### Computed density of states near the Fermi level, band gap, formation energy and volume per atom for crystals that contain aluminium

The density of states near the Fermi level, band gap, formation energy and volume per atom of 12 crystals that contain aluminium were computed with r2SCAN. VASP 6.6.1 was used for all runs, and the table shows the results.

```
crystal	structure	DOS within 0.2 eV of the Fermi level (states/eV per atom)	band gap (eV)	formation energy (eV/atom)	volume per atom (Å³)
TaAlW4Mo2	P4/mmm	0.72	0.0	0.055	16.0
TiAl3Co3Mo	R-3m	0.68	0.0	-0.215	13.5
HfAlWC	P-6m2	0.53	0.0	-0.425	14.6
LaZrAl8	C2/m	0.51	0.0	-0.225	19.6
Al5Cu	P4/mmm	0.38	0.0	-0.059	15.0
Al2Ga	Cmcm	0.37	0.0	0.065	16.2
Al5Ag3	P4/mmm	0.33	0.0	0.050	16.5
HfNbAlC	P-3m1	0.32	0.0	-0.715	15.5
AlInSn4N2	P-6m2	0.31	0.0	0.385	20.4
AlCuAg2	Pmm2	0.30	0.0	-0.021	15.2
AlGa4Sb3N2	R3m	0.14	0.0	0.057	21.1
Al4PN3	R3m	0.09	0.0	-1.162	12.4
```

The volume per atom ranges from 12.4 Å³ for Al4PN3 to 21.1 Å³ for AlGa4Sb3N2. Crystals with a higher formation energy mostly have a larger volume per atom as well. TaAlW4Mo2 and LaZrAl8 go against this. TaAlW4Mo2 has a higher formation energy (0.055 eV/atom against -0.225 eV/atom), yet its volume per atom is smaller (16.0 Å³ against 19.6 Å³).